Here are surface energy and band gap of 12 films with (11-20) faces. Every number comes from an r2SCAN calculation in VASP.

| crystal | crystal structure | film | surface energy (J/m²) | band gap (eV) |
|---|---|---|---|---|
| ScGa3C3(11-20) | P-6m2 | 8.6 Å | -0.17 | 0.55 |
| ZnHgTeS(11-20) | P3m1 | 6.5 Å | 0.23 | 1.76 |
| K2PtC2(11-20) | P-3m1 | 10.4 Å | 0.40 | 0.76 |
| AgSnBi(11-20) | R-3m | 6.7 Å | 0.47 | 0.00 |
| Al3Ga2Sb4P(11-20) | R3m | 4.2 Å | 0.49 | 1.71 |
| AlGa2AsP2(11-20) | P3m1 | 7.9 Å | 0.87 | 1.50 |
| Y4InAgHg2(11-20) | R-3m | 12.9 Å | 1.00 | 0.00 |
| SrHfB2C2(11-20) | P-3m1 | 5.9 Å | 1.07 | 0.00 |
| Lu(11-20) | hcp | 5.2 Å | 1.22 | 0.00 |
| Zr(11-20) | hcp | 8.0 Å | 1.75 | 0.00 |
| HfBe2(11-20) | P6/mmm | 7.5 Å | 2.75 | 0.00 |
| ScTaN2(11-20) | P6_3/mmc | 7.6 Å | 3.01 | 0.00 |

Sorting by surface energy roughly reverses the order by band gap, with a higher surface energy usually meaning a smaller band gap. Compare Al3Ga2Sb4P(11-20) with ScGa3C3(11-20): surface energy 0.49 J/m² against -0.17 J/m², so Al3Ga2Sb4P(11-20) has the higher surface energy. Its band gap, 1.71 eV, is still larger than the 0.55 eV of ScGa3C3(11-20).

For the 3 entries that contain gallium, the average surface energy comes to 0.40 J/m², and for the remainder to 1.32 J/m². The highest surface energy in the table belongs to ScTaN2(11-20) (3.01 J/m²), the lowest to ScGa3C3(11-20) (-0.17 J/m²).